# Antimony-doped crystals: distance to the site's neighbours, change in volume per atom and substitution energy

For 10 antimony-doped crystals, the distance to the site's neighbours, change in volume per atom and substitution energy were obtained from LDA calculations carried out with CP2K 2026.2, and the results are collected in the following table.

| crystal | crystal structure | defect | mean distance to neighbours (Å) | change in volume (%) | substitution energy (eV) |
|---|---|---|---|---|---|
| HgZnTe2 | P3m1 | Sb-doped, cell of 36 atoms | 2.593 | -0.55 | 0.96 |
| SnSeS | P3m1 | Sb-doped, −1.2% biaxial strain in the (0001) plane, cell of 27 atoms | 2.890 | 0.32 | 1.66 |
| TiSn2Se5S | P3m1 | Sb-doped, cell of 36 atoms | 2.959 | 0.66 | 1.40 |
| GaIn2SeS3 | P3m1 | Sb-doped, cell of 28 atoms | 2.746 | 1.04 | 1.33 |
| Si4GeSn3 | P-43m | Sb-doped, cell of 32 atoms | 2.621 | 1.69 | 0.88 |
| In2SeS | R3m | Sb-doped, cell of 32 atoms | 2.715 | 2.10 | 2.13 |
| GeSn3O8 | P2 | Sb-doped, cell of 24 atoms | 2.055 | 2.40 | 2.20 |
| Si4GeC | P3m1 | Sb-doped, cell of 24 atoms | 2.422 | 2.65 | 0.83 |
| SiP2 | Pa-3 | Sb-doped, cell of 24 atoms | 2.590 | 4.07 | 1.69 |
| SiGeO4 | Cmmm | Sb-doped, cell of 24 atoms | 2.041 | 8.86 | 7.48 |

A larger change in volume per atom is usually accompanied by a smaller distance to the site's neighbours in this table. Not every crystal fits. Sb-doped GaIn2SeS3 has a larger change in volume per atom than Sb-doped HgZnTe2 (1.04 % against -0.55 %), but a larger distance to the site's neighbours (2.746 Å against 2.593 Å).

At the upper end of the range of changes in volume per atom stands Sb-doped SiGeO4 with 8.86 %, and at the lower end Sb-doped HgZnTe2 with -0.55 %. For the 4 crystals that contain silicon, the change in volume per atom averages 4.32 %. The other crystals have a mean value of 0.99 %.